## Films with (11-20) faces compared by band gap, ionisation energy and electron affinity

None of the values in this table are measured. The band gap, ionisation energy and electron affinity of these 13 films with (11-20) faces come from AM05 calculations carried out in SIESTA 5.4.2. Keep in mind that the structures were not relaxed with the same method: the relaxation was done with r2SCAN.

\begin{tabular}{lrrrrr}
\hline
crystal & crystal structure & film & band gap (eV) & ionisation energy (eV) & electron affinity (eV) \\
\hline
Al4GaAsP4(11-20) & R3m & 5.8 Å & 0.4 & 5.3 & 4.910 \\
WO3(11-20) & P6/mmm & 8.7 Å & 0.6 & 6.7 & 6.151 \\
Al2InPN2(11-20) & P3m1 & 6.9 Å & 0.6 & 4.8 & 4.218 \\
MnZn4Se5(11-20) & R3m & 6.1 Å & 0.7 & 5.0 & 4.319 \\
CdSnPbTe3(11-20) & P3m1 & 4.4 Å & 0.9 & 4.8 & 3.877 \\
AlGa4P5(11-20) & R3m & 7.7 Å & 1.2 & 5.3 & 4.051 \\
Cd4TeS3(11-20) & R-3m & 3.9 Å & 1.3 & 5.2 & 3.895 \\
Ca2PI(11-20) & R-3m & 8.6 Å & 1.7 & 3.4 & 1.686 \\
CdPbTeS(11-20) & R3m & 6.3 Å & 1.9 & 4.9 & 3.008 \\
Zn2Cd3Se2S3(11-20) & R3m & 8.1 Å & 2.0 & 5.9 & 3.921 \\
Cd5SeS4(11-20) & R3m & 4.2 Å & 2.4 & 5.8 & 3.429 \\
LaLuO3(11-20) & P3m1 & 3.7 Å & 3.3 & 4.2 & 0.904 \\
LiNbO3(11-20) & R3c & 5.1 Å & 3.5 & 6.1 & 2.587 \\
\hline
\end{tabular}

A larger band gap usually goes with a smaller electron affinity in this table. This is a tendency, and it has exceptions. A counterexample is Cd5SeS4(11-20), which has a larger band gap than Ca2PI(11-20) (2.4 eV against 1.7 eV) and still an electron affinity that is larger (3.429 eV against 1.686 eV). The band gap runs from 0.4 eV for Al4GaAsP4(11-20) up to 3.5 eV for LiNbO3(11-20). Averaged over the 3 crystals that contain oxygen, the band gap is 2.5 eV, compared with 1.3 eV for the remaining ones.